Calculated density and band gap of crystals that contain calcium

We start with a table of 13 crystals that contain calcium. Its columns show the density and band gap, each calculated with Quantum ESPRESSO 7.5 at the PW91 level.

```
crystal           structure  density (g/cm³)  band gap (eV)
CaSn3            Cu3Au type            6.098           0.00
CaCu5                P6/mmm            6.511           0.00
CaCd              CsCl type            4.494           0.00
CaPt5                P6/mmm           15.176           0.00
CaIn2Si2               P4mm            3.814           0.00
Ca3SbN                Pm-3m            3.706           0.45
CaTiO3     cubic perovskite            3.864           1.89
Ba2CaWO6               I4/m            6.559           2.94
CaHfO3     cubic perovskite            6.427           3.73
CaBr2              fluorite            3.619           3.87
CaLi2GeO4             I-42m            3.526           4.20
CaBrCl         half-Heusler            3.069           4.37
CaCl2              fluorite            2.415           4.87
```

Of the crystals in the table, CaPt5 has the highest density, at 15.176 g/cm³, and CaCl2 has the lowest, at 2.415 g/cm³. There is a tendency here: the higher the density, the smaller the band gap. It does not hold for every pair.

Not every pair follows this. The band gap of Ba2CaWO6 (2.94 eV) is larger than that of CaIn2Si2 (0.00 eV), even though Ba2CaWO6 has a higher density, 6.559 g/cm³ against 3.814 g/cm³. The density of CaCu5 is 6.511 g/cm³, very close to the 6.559 g/cm³ of Ba2CaWO6. Their band gap, on the other hand, is quite different, at 0.00 eV and 2.94 eV.